## Density and mean nearest-neighbour distance of crystals of space group P3m1

Calculated values of density and mean nearest-neighbour distance for 18 crystals of space group P3m1 follow. Method: PBE. Program: GPAW 26.7.0. Mean atomic masses follow from the formulas, not from the calculations.

```
crystal      density (g/cm³)  mean atomic mass (u)  mean nearest-neighbour distance (Å)
ScZr3GaIn               6.51                 83.86                                2.894
MnHgPI                  6.45                103.35                                2.752
Ba2SeO                  4.17                 92.41                                2.732
AgAu3Pd                13.42                161.04                                2.729
CuAuSn2                 9.62                124.48                                2.696
Mg3Se2S                 2.85                 43.82                                2.526
Ga2SiTe                 4.56                 73.78                                2.520
In3P2N                  5.12                 70.07                                2.380
Ni2Pt2RuSi4             8.90                 80.11                                2.369
Ti3Al2W3C4              8.95                 66.43                                2.233
HfSi2Ge2C               6.48                 65.32                                2.229
Nb4Mo2C3N3              8.36                 53.46                                2.181
AlGaSbN                 4.92                 58.12                                2.138
ZrHfVO6                 7.40                 46.29                                2.119
CdSnN2                  6.64                 64.78                                2.104
MgSnN2                  4.93                 42.76                                2.061
Si3GeC4                 3.87                 25.62                                1.908
TiSi7C8                 3.25                 21.28                                1.908
```

Similar mean nearest-neighbour distance does not imply similar mean atomic mass: Ba2SeO and AgAu3Pd have 2.732 Å and 2.729 Å but 92.41 u and 161.04 u. The mean atomic mass mostly follows the mean nearest-neighbour distance, being higher in crystals whose mean nearest-neighbour distance is larger. Mg3Se2S is an exception: its mean nearest-neighbour distance is larger than that of HfSi2Ge2C (2.526 Å against 2.229 Å), yet its mean atomic mass is lower (43.82 u against 65.32 u).

With PBE, calculated volumes usually come out slightly large and densities correspondingly slightly low.